The lattice parameter b and lattice parameter c of 15 crystals of space group Cmm2 that contain carbon were computed with PBE in VASP. The table collects the results.

| crystal | b (Å) | c (Å) |
|---|---|---|
| Ta2Nb2CN3 | 5.957 | 5.17 |
| Ta2Nb2C3N | 6.053 | 5.26 |
| Si3Ge2C3 | 6.803 | 4.77 |
| Si5GeC2 | 7.039 | 5.07 |
| Ti2Ta2CN | 7.260 | 6.22 |
| NbSi3Ge2C2 | 7.430 | 5.49 |
| Zr2GeSn2C3 | 7.724 | 5.20 |
| Si5Sn2C | 7.817 | 5.56 |
| Si3Ge2PbC2 | 8.055 | 5.47 |
| SiGe2Sn3C2 | 8.154 | 5.77 |
| Zn3Cd3C2S2 | 8.174 | 6.03 |
| Zn3Cd3Se2C2 | 8.255 | 6.28 |
| Zn3Cd3Te2C2 | 8.326 | 6.91 |
| TmFe2Co2C | 8.763 | 6.67 |
| Ta3Ge2PbC2 | 8.856 | 5.73 |

At 6.91 Å, the lattice parameter c of Zn3Cd3Te2C2 is the largest in the set. The lattice parameter c of Si3Ge2C3 is the smallest, at 4.77 Å. The lattice parameter c tends to be larger in crystals whose lattice parameter b is larger.

Si3Ge2PbC2 and Ti2Ta2CN go against this tendency. The lattice parameter b of Si3Ge2PbC2 is larger (8.055 Å against 7.260 Å), yet its lattice parameter c is smaller (5.47 Å against 6.22 Å). Ta3Ge2PbC2 and Zn3Cd3Se2C2 are also an exception. Ta3Ge2PbC2 has the larger lattice parameter b (8.856 Å against 8.255 Å), yet its lattice parameter c is smaller (5.73 Å against 6.28 Å). Crystals that contain cadmium (3 of them) have a mean lattice parameter c of 6.41 Å, compared with 5.53 Å for the others. The calculations say nothing about whether each of these crystals can be made. Some are known only on paper.